**Calculated outward shift of the neighbours and defect formation energy of gallium vacancies**

We calculated the outward shift of the neighbours and defect formation energy of 9 gallium vacancies with SevenNet-0 as implemented in SevenNet 0.13.0, and the table that follows reports the values obtained.

```
crystal,crystal structure,defect,mean outward shift of neighbours (Å),defect formation energy (eV)
GaP,R-3m,"Ga vacancy, cell of 27 atoms",-0.053,1.04
GaInSb2,P-4m2,"Ga vacancy, cell of 31 atoms",-0.240,1.09
Ga2InN3,P6_3mc,"Ga vacancy (site 1 of 2), cell of 35 atoms",0.374,6.56
GaAlP2,P3m1,"Ga vacancy, cell of 35 atoms",-0.291,2.92
TiGa,P4/mmm,"Ga vacancy, cell of 31 atoms",-0.010,2.24
GaIn2Sb3,P3m1,"Ga vacancy, cell of 23 atoms",-0.199,1.15
Ti2GaC,P6_3/mmc,"Ga vacancy, cell of 31 atoms",0.003,1.94
GaInAsP,R3m,"Ga vacancy, cell of 27 atoms",-0.290,2.24
GaBP2,R3m,"Ga vacancy, +1% biaxial strain in the (0001) plane, cell of 27 atoms",-0.268,1.09
```

No evident connection between the defect formation energy and the outward shift of the neighbours can be read from the table. Of all the crystals listed, the Ga vacancy in Ga2InN3 shows the largest outward shift of the neighbours (0.374 Å) and the Ga vacancy in GaAlP2 the smallest (-0.291 Å). Splitting the table into the 4 crystals that contain phosphorus and the rest, we obtain mean outward shift of the neighbours values of -0.226 Å and -0.014 Å, respectively.

Each defect is taken as neutral, and its energy is counted for atoms exchanged with the pure elements.